# Computed minimum direct gaps for crystals of three elements

For 10 crystals of three elements, the table gives minimum direct gaps as calculated with r2SCAN in VASP. All structures come from an earlier relaxation with PBE, a different method. The mean atomic mass needs no calculation of the crystal, since the formula fixes it.

```
crystal  structure  minimum direct gap (eV)  mean atomic mass (u)
Al2SiO5       C2/c                    6.314                 20.26
HfSiO4       P-3m1                    4.344                 45.10
GeCO4           C2                    3.195                 24.77
TaNbO5        Imma                    2.398                 50.55
NbVO5       Pmn2_1                    2.243                 31.98
HfTi2O6      P-3m1                    2.002                 41.14
NaBiO2        C2/m                    1.960                 65.99
ZrHfSe4         Pc                    1.255                 97.60
In6AsP5         Cm                    0.670                 76.56
Hf2TeS3       Ima2                    0.201                 96.79
```

At the top of the range, Al2SiO5 reaches a minimum direct gap of 6.314 eV. At the bottom stands Hf2TeS3 with 0.201 eV. In most cases, the minimum direct gap is smaller where the mean atomic mass is higher.

HfSiO4 runs against this: its mean atomic mass is higher than that of NbVO5 (45.10 u against 31.98 u), yet its minimum direct gap, 4.344 eV, is larger than the 2.243 eV of NbVO5. The 7 crystals that contain oxygen have a mean minimum direct gap of 3.208 eV, the others one of 0.709 eV.